The table lists the work function and net spin moment per atom of 6 films with (001) faces that contain oxygen, calculated with PBEsol in VASP. Structures: relaxed in advance with PBE, not with the method used for these values.

\begin{tabular}{lrrrr}
\hline
crystal & crystal structure & film & work function (eV) & net moment per atom (μB) \\
\hline
VO2(001) & rutile & 7.1 Å & 4.867 & 0.203 \\
SrMgFeO4(001) & – & 12 Å, Mg at the surface & 4.716 & 0.453 \\
SrCdFeO4(001) & – & 12 Å, Cd at the surface & 4.631 & 0.464 \\
SrFePbO4(001) & – & 12 Å, Pb at the surface & 3.716 & 0.466 \\
Sr2FeO4(001) & – & 12 Å, Sr at the surface & 2.602 & 0.475 \\
Sr2VO4(001) & I4/mmm & 19.2 Å & 1.943 & 0.113 \\
\hline
\end{tabular}

In this table, the net spin moment per atom and the work function show no clear relation. Sr2FeO4(001) has the largest net spin moment per atom in the table, 0.475 μB, and Sr2VO4(001) the smallest, 0.113 μB.